All values of band gap and mean nearest-neighbour distance in this table come from PBE calculations performed with Quantum ESPRESSO on 11 films that contain oxygen.

| crystal | crystal structure | film | band gap (eV) | mean nearest-neighbour distance (Å) |
|---|---|---|---|---|
| Si3SeO5(100) | – | 13 Å, Se at the surface | 0.000 | 1.845 |
| V2SO3(100) | – | 9 Å, S at the surface | 0.000 | 1.918 |
| ZnSiO3(100) | C2/m | 11.8 Å | 1.365 | 1.823 |
| SrHfCO(11-20) | R3m | 6.9 Å | 0.807 | 2.198 |
| AlGaO3(100) | C2/m | 11.8 Å | 3.007 | 1.863 |
| TiO2(100) | rutile | 7.0 Å | 2.071 | 1.881 |
| SiO2(001) | rutile | 4.0 Å | 1.983 | 1.664 |
| BaO2(001) | I4/mmm | 3.5 Å | 2.745 | 1.957 |
| NaLuO2(001) | I4_1/amd | 5.0 Å | 2.825 | 2.171 |
| MgZnO2(110) | P4/mmm | 8.6 Å | 1.218 | 2.135 |
| CoPdO2(11-20) | R-3m | 8.6 Å | 0.000 | 1.909 |

Comparing the mean nearest-neighbour distance with the band gap across the table reveals no systematic trend.